We calculated the minimum direct gap and minimum optical phonon frequency of 10 crystals of three elements with PBE, using GPAW. The results are collected in the table. One column, the mean atomic mass, comes from the formula rather than from the calculations.

<table>
<tr><th>crystal</th><th>structure</th><th>minimum direct gap (eV)</th><th>mean atomic mass (u)</th><th>min. optical phonon at Γ (cm⁻¹)</th></tr>
<tr><td>Mg3ZnO4</td><td>Pm-3m</td><td>3.216</td><td>25.29</td><td>178</td></tr>
<tr><td>ScTaO4</td><td>I-4m2</td><td>2.987</td><td>48.32</td><td>103</td></tr>
<tr><td>Si3PbC4</td><td>P3m1</td><td>1.111</td><td>42.44</td><td>87</td></tr>
<tr><td>GaInS3</td><td>R32</td><td>0.367</td><td>56.14</td><td>64</td></tr>
<tr><td>RbLuSe2</td><td>R-3m</td><td>2.538</td><td>104.59</td><td>63</td></tr>
<tr><td>AgBiS2</td><td>R-3m</td><td>1.197</td><td>95.24</td><td>59</td></tr>
<tr><td>AlCuTe2</td><td>I-42d</td><td>1.028</td><td>86.43</td><td>57</td></tr>
<tr><td>Cs2HF</td><td>R-3m</td><td>3.448</td><td>71.46</td><td>37</td></tr>
<tr><td>NaCuTe</td><td>P4/nmm</td><td>0.616</td><td>71.38</td><td>-26</td></tr>
<tr><td>CdPbTe2</td><td>I4/mcm</td><td>0.408</td><td>143.70</td><td>-39</td></tr>
</table>

If one sorts the crystals by mean atomic mass, the minimum optical phonon frequency mostly moves the other way: a higher mean atomic mass tends to come with a lower minimum optical phonon frequency. The tendency does not hold for RbLuSe2 and NaCuTe. With 104.59 u against 71.38 u, RbLuSe2 has the higher mean atomic mass, but with 63 cm⁻¹ against -26 cm⁻¹, its minimum optical phonon frequency is higher.

The mean minimum optical phonon frequency is -3 cm⁻¹ for the 3 crystals that contain tellurium and 84 cm⁻¹ for all others. Of the crystals in the table, Mg3ZnO4 has the highest minimum optical phonon frequency (178 cm⁻¹) and CdPbTe2 the lowest (-39 cm⁻¹).

Read the phonon frequencies in the table with care. A negative value denotes an imaginary frequency, and this tells us that the structure is not stable in this form.